**Basal-plane product of resistivity and mean free path, Drude plasma energy and volume per atom of crystals that contain nickel: calculated values**

This table contains 6 crystals that contain nickel. For each, the basal-plane product of resistivity and mean free path, Drude plasma energy and volume per atom were calculated with PBEsol in VASP 6.6.1.

```
crystal	structure	basal-plane product of resistivity and mean free path (×10⁻¹⁶ Ω m²)	Drude plasma energy (eV)	volume per atom (Å³)
Ta2Al3Ni	R-3m	17.015	3.46	14.50
ScAl3Ni2	P-3m1	11.346	4.87	14.26
CoNiCu2	P4mm	7.441	5.86	10.85
Ni4Mo	I4/m	11.327	3.26	11.22
HfNi2Si2	I4/mmm	11.781	5.40	13.23
ScNi2Si2	I4/mmm	11.188	5.11	13.57
```

Crystals with a larger basal-plane product of resistivity and mean free path tend to have a larger volume per atom. Ni4Mo and ScNi2Si2 depart from this tendency. The basal-plane product of resistivity and mean free path of Ni4Mo is larger (11.327 ×10⁻¹⁶ Ω m² against 11.188 ×10⁻¹⁶ Ω m²), but its volume per atom is smaller (11.22 Å³ against 13.57 Å³). The volume per atom is largest for Ta2Al3Ni, at 14.50 Å³, and smallest for CoNiCu2, at 10.85 Å³.